Mean nearest-neighbour distance and minimum direct gap of crystals that contain gallium

The table lists the mean nearest-neighbour distance and minimum direct gap of 9 crystals that contain gallium. All values were calculated with PBE+D3(BJ) in GPAW 26.7.0.

| crystal | structure | mean nearest-neighbour distance (Å) | minimum direct gap (eV) |
|---|---|---|---|
| Al2GaN3 | I-4m2 | 1.91 | 3.1 |
| GaS | P6_3mc | 2.36 | 1.6 |
| Ga8SeS7 | P3m1 | 2.37 | 1.4 |
| Al2GaAs2P | I-4m2 | 2.42 | 1.4 |
| Ga3As2P | I-4m2 | 2.43 | 0.8 |
| Ga6Se5S | Cm | 2.44 | 0.9 |
| AlGa4InAs6 | Cm | 2.47 | 0.5 |
| Ga4Te2SeS | Pm | 2.48 | 0.6 |
| Ga5InTe6 | Cm | 2.59 | 0.7 |

At 3.1 eV, the minimum direct gap of Al2GaN3 is the largest in the set. The minimum direct gap of AlGa4InAs6 is the smallest, at 0.5 eV. The minimum direct gap tends to fall as the mean nearest-neighbour distance rises. The tendency does not hold for Ga5InTe6 and AlGa4InAs6. Although the mean nearest-neighbour distance of Ga5InTe6 is larger (2.59 Å against 2.47 Å), its minimum direct gap is larger (0.7 eV against 0.5 eV).